Values of density and lattice parameter c were computed with MACE-MPA-0 in MACE for 6 crystals of space group P4_2/m. They are listed below.

| crystal | density (g/cm³) | c (Å) |
|---|---|---|
| BaSrZrHfO6 | 6.67 | 8.43 |
| SrCaZrTiO6 | 4.65 | 8.15 |
| BaSrZrSnO6 | 6.06 | 8.39 |
| PdS | 6.39 | 6.82 |
| BaSrZrTiO6 | 5.52 | 8.21 |
| LaScAlBiO6 | 7.00 | 7.92 |

Comparing the density with the lattice parameter c for these crystals gives no clear relation. With 8.43 Å, BaSrZrHfO6 has the largest lattice parameter c in the table, while PdS has the smallest, 6.82 Å. For the 3 crystals that contain barium, the mean lattice parameter c is 8.34 Å. The rest have a mean of 7.63 Å.